Calculated substitution energy and maximum gap near the Fermi level of lithium-doped crystals

Each of the 14 lithium-doped crystals in the table was calculated with PBE in Quantum ESPRESSO 7.5, and the columns give the resulting substitution energy and maximum gap near the Fermi level.

```
crystal	crystal structure	defect	substitution energy (eV)	max. gap near the Fermi level (eV)
HgTe	P3_221	Li-doped, cell of 24 atoms	-0.763	0.5
NaCuO2	C2/m	Li-doped, cell of 48 atoms	-0.201	0.6
Cu3AgO2	R-3m	Li-doped, cell of 24 atoms	-2.395	0.8
BaMgMnO3	Imm2	Li-doped, cell of 36 atoms	0.649	1.0
ZrTi2Pb3O9	P4mm	Li-doped, cell of 30 atoms	0.106	2.0
CdSiO3	R32	Li-doped, cell of 40 atoms	-1.608	2.0
MgZnO2	Pmn2_1	Li-doped, cell of 32 atoms	0.840	2.2
Mg2ZnO3	C2/c	Li-doped, cell of 36 atoms	0.020	2.9
Mg2TiGeO6	R3	Li-doped, cell of 40 atoms	3.531	3.2
Mg3ZnO4	Cmmm	Li-doped, cell of 32 atoms	0.325	3.6
MgSiN2	Pna2_1	Li-doped, cell of 32 atoms	2.268	4.0
Na2AlInSi4O12	C2	Li-doped, cell of 40 atoms	-0.164	4.3
CaMg2S3O12	P6_3/m	Li-doped, cell of 36 atoms	3.695	5.7
CaMgF4	Cmmm	Li-doped, cell of 24 atoms	5.197	6.8
```

The highest substitution energy in the table belongs to Li-doped CaMgF4 (5.197 eV), the lowest to Li-doped Cu3AgO2 (-2.395 eV). Most crystals with a larger maximum gap near the Fermi level also show a higher substitution energy, although the pattern is not strict. The tendency does not hold for Li-doped Na2AlInSi4O12 and Li-doped MgZnO2. With 4.3 eV against 2.2 eV, Li-doped Na2AlInSi4O12 leads in maximum gap near the Fermi level, while its substitution energy of -0.164 eV is lower than the 0.840 eV of Li-doped MgZnO2.